Table of calculated volume per atom and minimum optical phonon frequency: crystals that contain silicon

Using the unnamed code with rVV10, we calculated the volume per atom and minimum optical phonon frequency of 13 crystals that contain silicon. The table summarizes the values.

| crystal | volume per atom (Å³) | min. optical phonon at Γ (cm⁻¹) |
|---|---|---|
| In2SiS3 (P-1) | 26.2 | 33.5 |
| Co3IrSi4 (R3) | 11.8 | 132.7 |
| ScSiSe3 (P-31m) | 24.9 | 70.9 |
| Zn2SiGeSe6 (R3) | 23.1 | 59.9 |
| SiGe (P3m1) | 22.3 | 64.2 |
| SiHCl2 (P2_1/c) | 22.3 | 36.0 |
| AlSiPbH (P3m1) | 19.6 | -53.3 |
| SiGeO4 (I4_1/a) | 11.4 | 85.7 |
| Si7C9 (Pmm2) | 13.9 | -233.6 |
| AlSiTe3 (P-31m) | 29.9 | 58.9 |
| SiGe3 (P-4m2) | 23.2 | 83.5 |
| SiTe2 (Ibam) | 34.6 | 46.4 |
| SiSeS (P2/m) | 20.5 | 114.6 |

Of the crystals in the table, Co3IrSi4 has the highest minimum optical phonon frequency, at 132.7 cm⁻¹, and Si7C9 has the lowest, at -233.6 cm⁻¹. There is no clear connection between the volume per atom and the minimum optical phonon frequency of these crystals.

For reading the phonon table: a negative frequency is an imaginary one, and its presence means that this form of the structure is not stable.